# Table: band gap, effective electron mass and effective hole mass, crystals of three elements

Calculated band gap, effective electron mass and effective hole mass for 13 crystals of three elements (mBJ, VASP 6.6.1). The crystal structures used here come from relaxations done with PBEsol. Mean atomic masses were taken from the formulae and are not outputs of the runs.

| crystal | structure | band gap (eV) | mean atomic mass (u) | electron mass (mₑ) | hole mass (mₑ) |
|---|---|---|---|---|---|
| HfZnO3 | R-3c | 5.54 | 58.4 | 0.462 | 2.0 |
| CdHg2S3 | Imm2 | 1.25 | 101.6 | 0.154 | 0.3 |
| Zn3CdO4 | P-43m | 2.07 | 46.6 | 0.306 | 0.9 |
| SrCN2 | R-3m | 5.54 | 31.9 | 0.866 | 1.1 |
| ScGaO3 | R3m | 4.18 | 32.5 | 0.405 | 1.0 |
| NbBiO4 | Cmmm | 1.99 | 61.0 | 0.710 | 0.4 |
| Cs3LiGe4 | Pnma | 1.43 | 87.0 | 0.663 | 1.0 |
| Ga2InP3 | R3 | 1.94 | 57.9 | 0.203 | 0.3 |
| ScNbO4 | Cmmm | 2.96 | 33.6 | 0.949 | 2.4 |
| Al7GaN8 | Cm | 4.96 | 23.2 | 0.332 | 0.8 |
| ScInO3 | Cm | 4.55 | 41.6 | 0.544 | 3.4 |
| ZrTeO4 | Cmmm | 1.72 | 47.1 | 0.495 | 1.7 |
| Na3Li3Sb2 | P-6m2 | 1.95 | 41.7 | 0.436 | 0.5 |

In crystals whose band gap is larger, the mean atomic mass is mostly lower. Against the trend, HfZnO3 has a mean atomic mass of 58.4 u, higher than the 33.6 u of ScNbO4, even though its band gap of 5.54 eV is larger than the 2.96 eV of ScNbO4.